This table lists the effective electron mass and elastic constant C12 of 19 crystals that contain sodium. The values were calculated with PBE in the unnamed plane-wave code.

| crystal | electron mass (mₑ) | C12 (GPa) |
|---|---|---|
| NaCuCl2 (P3m1) | 0.33 | 23.4 |
| Na2TaAsO6 (R-3) | 0.44 | 86.3 |
| NaLiTaNbO6 (R3) | 1.45 | 50.8 |
| Na4MgTe2Br2 (I4/mmm) | 0.32 | 20.9 |
| Na4LiBr5 (I4/mmm) | 0.33 | 14.1 |
| Na3SI (Pm-3m) | 0.28 | 6.9 |
| NaLi3Nb2Sb2O12 (R3) | 0.70 | 49.0 |
| Na4LiF5 (I4/mmm) | 0.63 | 28.5 |
| NaReO4 (I4_1/a) | 3.06 | 6.6 |
| Na4MgTe2Cl2 (I4/mmm) | 0.34 | 21.8 |
| Na3LiNb2Sb2O12 (R3) | 0.53 | 58.7 |
| BaNaTiBiO6 (F-43m) | 0.34 | 71.1 |
| Na3NbSe4 (I-43m) | 0.92 | 12.0 |
| NaLaSO (P4/nmm) | 0.39 | 30.0 |
| Na3LiI4 (R-3m) | 0.28 | 11.2 |
| Na4LiH5 (I4/mmm) | 0.57 | 5.8 |
| NaNbO3 (R3c) | 1.07 | 66.0 |
| K3Na2Br5 (I4/mmm) | 0.38 | 13.1 |
| Na3CuBr4 (P-43m) | 0.35 | 16.6 |

In this table, the effective electron mass and the elastic constant C12 are not clearly related. These results do not prove that the crystals can be made. Some of the crystals exist only on paper.